# Notes on density of states near the Fermi level and degree of spin polarisation near the Fermi level in crystals with the fluorite structure

Table of density of states near the Fermi level and degree of spin polarisation near the Fermi level, calculated with r2SCAN in VASP 6.6.1, covering 6 crystals with the fluorite structure. All crystal structures had first been relaxed with PBEsol. Unlike the other columns, the mean atomic mass follows from the formula alone.

| crystal | DOS within 0.2 eV of the Fermi level (states/eV per atom) | degree of spin polarisation (%) | mean atomic mass (u) |
|---|---|---|---|
| CoRu2 | 1.2 | 9 | 87 |
| CoCu2 | 0.4 | 29 | 62 |
| CoAg2 | 0.3 | 18 | 92 |
| CoNi2 | 1.6 | 85 | 59 |
| CoRh2 | 1.0 | 21 | 88 |
| PrO2 | 1.5 | 100 | 58 |

In crystals whose mean atomic mass is higher, the degree of spin polarisation near the Fermi level is mostly lower. Against the trend, CoAg2 has a degree of spin polarisation near the Fermi level of 18 %, higher than the 9 % of CoRu2, even though its mean atomic mass of 92 u is higher than the 87 u of CoRu2. The highest degree of spin polarisation near the Fermi level in the table is that of PrO2 (100 %), the lowest that of CoRu2 (9 %).